**Computed net spin moment per atom and work function for films with (001) faces that contain sulfur**

The values in this table come from PBEsol calculations in VASP 6.6.1 and cover the net spin moment per atom and work function of 17 films with (001) faces that contain sulfur.

```
crystal,crystal structure,film,net moment per atom (μB),work function (eV)
Ni3S2O(001),–,"14 Å, O at the surface",0.398,5.499
Cr5S4O6(001),–,"7 Å, S at the surface",0.667,5.350
Mn2ZnS3(001),Immm,16.0 Å,1.451,4.237
Ba2EuS3(001),–,"9 Å, Ba at the surface",1.139,1.943
Ce2TeS(001),–,"12 Å, S at the surface",0.594,2.408
V4GaS8(001),F-43m,14.4 Å,0.266,5.251
EuPb2S3(001),–,"9 Å, Pb at the surface",1.161,3.275
Mn3Cd2S5(001),–,"12 Å, Cd at the surface",1.245,3.132
RbFeS2(001),C2/c,7.2 Å,0.583,4.421
EuS(001),–,"9 Å, Eu at the surface",3.484,2.536
YMnS2(001),–,"11 Å, Mn at the surface",1.077,4.317
MgMnS2(001),–,"10 Å, Mn at the surface",1.218,4.195
GaMo4S8(001),F-43m,9.7 Å,0.040,5.002
Mn3Ni2S5(001),–,"12 Å, Ni at the surface",1.114,5.211
MnS2(001),Pa-3,10.9 Å,0.626,4.942
Cr3S4(001),C2/m,5.2 Å,0.210,5.401
MnS(001),rock salt,9.9 Å,2.127,4.052
```

In general, the work function falls as the net spin moment per atom rises, although not in every case. The tendency does not hold between Mn2ZnS3(001) and Ce2TeS(001): the net spin moment per atom is 1.451 μB for Mn2ZnS3(001) and 0.594 μB for Ce2TeS(001), but the work function is 4.237 eV for Mn2ZnS3(001) and 2.408 eV for Ce2TeS(001), so Mn2ZnS3(001) has the larger work function. Among the 3 crystals that contain europium, the mean net spin moment per atom is 1.928 μB, against 0.830 μB for all other entries.